Here the calculated maximum gap near the Fermi level and maximum atomic spin moment are shown for 7 point defects in crystals that contain zirconium. The values come from LDA calculations carried out in VASP 6.6.1. The calculations start from structures that were relaxed earlier with PBE.

```
crystal    crystal structure                                             defect  max. gap near the Fermi level (eV)  max. spin moment of an atom (μB)
ZrHfSi2O8                I-4                       Zr vacancy, cell of 59 atoms                                3.71                             0.364
ZrHfO4                 P-4m2                       Zr vacancy, cell of 23 atoms                                3.42                             0.537
ZrHfGe2O8                I-4         Ge vacancy (site 2 of 2), cell of 23 atoms                                3.20                             0.569
Ba2ZrO4               I4/mmm                       Ba vacancy, cell of 34 atoms                                3.19                             0.199
ZrHf3O8                   P1                          N-doped, cell of 24 atoms                                2.76                             0.484
Zr3HfO8                I-42m                  Cu interstitial, cell of 25 atoms                                2.40                             0.121
ZrSeS                      –  Se vacancy (site 2 of 3), sheet, cell of 23 atoms                                1.04                             0.000
```

Of the crystals in the table, the Zr vacancy in ZrHfSi2O8 has the largest maximum gap near the Fermi level, at 3.71 eV, and the Se vacancy in ZrSeS has the smallest, at 1.04 eV. As a general tendency, the maximum atomic spin moment and the maximum gap near the Fermi level rise together: crystals whose maximum atomic spin moment is larger usually have a larger maximum gap near the Fermi level. The Zr vacancy in ZrHfSi2O8 and the Ge vacancy in ZrHfGe2O8 are one counterexample. The maximum atomic spin moment of the Ge vacancy in ZrHfGe2O8 (0.569 μB) is larger than that of the Zr vacancy in ZrHfSi2O8 (0.364 μB), but the maximum gap near the Fermi level of the Ge vacancy in ZrHfGe2O8 (3.20 eV) is smaller than that of the Zr vacancy in ZrHfSi2O8 (3.71 eV).